For 6 crystals that contain germanium, the band gaps were calculated with PBE+D2 using Quantum ESPRESSO, and the results are collected in the following table. All calculations start from structures relaxed earlier with PBE. As for the mean atomic mass, it follows from the formula rather than from the calculations.

```
crystal,structure,band gap (eV),mean atomic mass (u)
Si13Ge,R3m,0.56,31
Si5Ge,P3m1,0.57,36
SiGe,wurtzite,0.35,50
FeGe,P2_13,0.00,64
SiGe,NiAs type,0.00,50
Mo10Si3Ge3,Fmm2,0.00,79
```

Where the band gap is larger, the mean atomic mass is mostly lower. For Si5Ge and Si13Ge the tendency does not hold. With 0.57 eV, the band gap of Si5Ge is larger than the 0.56 eV of Si13Ge, yet its mean atomic mass, 36 u, is higher than 31 u.